### Electron affinity, effective electron mass, band gap and effective hole mass of single layers

The table below gathers 15 single layers and gives their electron affinity, effective electron mass, band gap and effective hole mass, all calculated with PBE in GPAW 26.7.0.

| crystal | electron affinity (eV) | electron mass (mₑ) | band gap (eV) | hole mass (mₑ) |
|---|---|---|---|---|
| Ga2In6Se5S3 | 4.47 | 0.2 | 1.5 | 4.279 |
| SnI2 | 3.96 | 0.3 | 2.0 | 1.017 |
| GeI2 | 3.87 | 0.2 | 2.1 | 0.894 |
| Mg2GeSe6S | 4.60 | 0.4 | 1.5 | 0.630 |
| AlInCdSe4 | 4.56 | 0.1 | 0.4 | 0.601 |
| AuCl | 3.58 | 2.6 | 2.2 | 0.566 |
| MnI2 | 4.28 | 0.9 | 1.2 | 0.547 |
| Ge6Sn2Se5S3 | 3.66 | 0.2 | 1.1 | 0.351 |
| Zr2SnS6 | 5.94 | 0.4 | 0.7 | 0.328 |
| Zr3TiS8 | 5.59 | 0.5 | 0.7 | 0.234 |
| CrSnTe3 | 4.60 | 0.6 | 0.3 | 0.233 |
| ZrHfTiS6 | 5.48 | 0.6 | 0.8 | 0.225 |
| ZrHf3Se5S3 | 5.16 | 0.3 | 0.6 | 0.191 |
| ZrHf3Se6S2 | 5.11 | 0.3 | 0.6 | 0.191 |
| Sc2Te3 | 4.72 | 0.5 | 0.6 | 0.174 |

As a rule, crystals with a larger band gap here also have a larger effective hole mass, though the pattern is not without exceptions. ZrHfTiS6 and AlInCdSe4 go against the tendency: ZrHfTiS6 has the larger band gap of the two (0.8 eV against 0.4 eV), while its effective hole mass is smaller (0.225 mₑ against 0.601 mₑ). The effective hole mass spans a range from 0.174 mₑ for Sc2Te3 up to 4.279 mₑ for Ga2In6Se5S3.